We consider 14 antimony-doped crystals. Their distance to the site's neighbours and change in volume per atom were calculated at the SevenNet-l3i5+D3(BJ) level with SevenNet and are listed in the table.

```
crystal,crystal structure,defect,mean distance to neighbours (Å),change in volume (%)
RbLuSe2,R-3m,"Sb-doped, cell of 28 atoms",2.9788,1.9
Cd3TeSe2,P6_3mc,"Sb-doped, cell of 36 atoms",2.8317,1.1
Li3Bi,Fm-3m,"Sb-doped, cell of 32 atoms",2.8013,-1.3
W4Te3Se5,P3m1,"Sb-doped, cell of 36 atoms",2.7481,0.0
Mo2TeSe3,P-3m1,"Sb-doped, cell of 36 atoms",2.7388,-0.1
Mo4Te4Se3S,P3m1,"Sb-doped, cell of 36 atoms",2.7378,-0.1
WMoSe2S2,P3m1,"Sb-doped, cell of 24 atoms",2.7315,1.3
WMo3S8,Pmm2,"Sb-doped, cell of 24 atoms",2.7186,2.1
WMoSe4,P-6m2,"Sb-doped, cell of 24 atoms",2.7139,1.8
Mo2Se3S,P3m1,"Sb-doped, cell of 36 atoms",2.7080,1.4
Ga2In2TeSe3,P3m1,"Sb-doped, cell of 32 atoms",2.6398,-0.4
BaGa4Se7,Pc,"Sb-doped, cell of 24 atoms",2.6007,1.9
SnSeS,P6_3mc,"Sb-doped, +1.6% biaxial strain in the (0001) plane, cell of 24 atoms",2.5258,-1.4
BaTiO3,Amm2,"Sb-doped, cell of 30 atoms",2.0062,0.3
```

The largest change in volume per atom in the table belongs to Sb-doped WMo3S8 (2.1 %), and the smallest to Sb-doped SnSeS (-1.4 %). No systematic connection between the change in volume per atom and the distance to the site's neighbours is apparent in these results.